## Table of band gap, elastic constant C13 and density for crystals that contain carbon

This table holds calculated band gap, elastic constant C13 and density for 10 crystals that contain carbon. The method is r2SCAN, the program GPAW 26.7.0.

| crystal | band gap (eV) | C13 (GPa) | density (g/cm³) |
|---|---|---|---|
| HfTaC2 (P4/mmm) | 0.0 | 125.62 | 13.5 |
| ZrTaC2 (P4/mmm) | 0.0 | 121.79 | 10.3 |
| GeC (wurtzite) | 2.7 | 49.81 | 5.9 |
| SrC2 (I4/mmm) | 2.0 | 15.87 | 3.2 |
| SiC (P-6m2) | 0.9 | 27.94 | 3.0 |
| WC (WC type) | 0.0 | 167.74 | 15.6 |
| CaC2 (I4/mmm) | 1.7 | 18.72 | 2.2 |
| In4SeC2S (I-4) | 0.8 | 68.50 | 5.8 |
| Al4SeC2S (I-4) | 1.9 | 87.49 | 3.2 |
| Ge3C (P-4m2) | 0.0 | 63.88 | 5.6 |

At 167.74 GPa, the elastic constant C13 of WC is the highest in the table. At 15.87 GPa, that of SrC2 is the lowest. Density and elastic constant C13 tend to rise together, with a higher density mostly paired with a higher elastic constant C13. Against this tendency, GeC has a higher density than Al4SeC2S (5.9 g/cm³ against 3.2 g/cm³) and yet a lower elastic constant C13 (49.81 GPa against 87.49 GPa).